# Calculated change in volume per atom and maximum atomic spin moment for point defects in crystals that contain cobalt

I ran r2SCAN calculations in VASP 6.6.1 for 8 point defects in crystals that contain cobalt, and the table collects the resulting change in volume per atom and maximum atomic spin moment.

| crystal | crystal structure | defect | change in volume (%) | max. spin moment of an atom (μB) |
|---|---|---|---|---|
| Co | fcc | 12.5% Hf | 10.361 | 2.016 |
| Al2CoRh | P4/mmm | 12.5% Pd | 0.459 | 0.794 |
| Y2CoRu3 | R-3m | 12.5% Hf | −1.305 | 1.555 |
| MnGaCo2 | Heusler | Pb-doped, cell of 32 atoms | 2.947 | 3.201 |
| BaCoO3 | P6_3/mmc | 16.7% Sr | −1.483 | 0.795 |
| CoPtO2 | R-3m | 25% Cu | 1.607 | 0.775 |
| BaCo2Ge2 | I4/mmm | 25% Zn | 5.329 | 1.299 |
| Co7Rh3 | P3m1 | 4.76% Fe | 0.230 | 2.918 |

Comparing the change in volume per atom with the maximum atomic spin moment across the table, no obvious trend shows up. The largest change in volume per atom in the table belongs to Co with 12.5% Hf (10.361 %), and the smallest to BaCoO3 with 16.7% Sr (−1.483 %).